Here we have calculated the volume per atom, product of resistivity and mean free path and basal-plane Drude plasma energy for 9 crystals of space group P3m1, using PBEsol as the method and Quantum ESPRESSO 7.5 as the program, and collected the results in a table. We should keep in mind that the mean atomic mass is fixed by the formula and is therefore not a calculated result.

```
crystal   volume per atom (Å³)  resistivity × mean free path (×10⁻¹⁶ Ω m²)  mean atomic mass (u)  basal-plane Drude plasma energy (eV)
Nb2MoCN2                10.502                                      28.123                  53.6                                  2.68
Hf2VCN2                 10.661                                      11.572                  74.7                                  4.88
HfTiCN                  11.162                                      11.344                  63.1                                  3.69
NbMoN                   12.720                                       6.992                  67.6                                  6.23
Cu2RhIr                 12.802                                       7.319                 105.6                                  6.07
Al3CoRh                 14.254                                       8.789                  48.6                                  5.37
Al3CuIr                 15.150                                      16.591                  67.3                                  5.58
InCuPd2                 15.458                                      10.795                  97.8                                  5.72
AlWAsC                  15.835                                       8.299                  74.4                                  5.03
```

- There is a clear inverse trend between the product of resistivity and mean free path and the basal-plane Drude plasma energy. On the whole, the crystals with a larger product of resistivity and mean free path show a lower basal-plane Drude plasma energy.
- An exception can be found in Al3CuIr and HfTiCN. With 16.591 ×10⁻¹⁶ Ω m², Al3CuIr has a larger product of resistivity and mean free path than HfTiCN with 11.344 ×10⁻¹⁶ Ω m², yet its basal-plane Drude plasma energy (5.58 eV) is higher than the basal-plane Drude plasma energy of HfTiCN (3.69 eV).
- Reading down the column, we find that the product of resistivity and mean free path is largest for Nb2MoCN2, at 28.123 ×10⁻¹⁶ Ω m², and smallest for NbMoN, at 6.992 ×10⁻¹⁶ Ω m².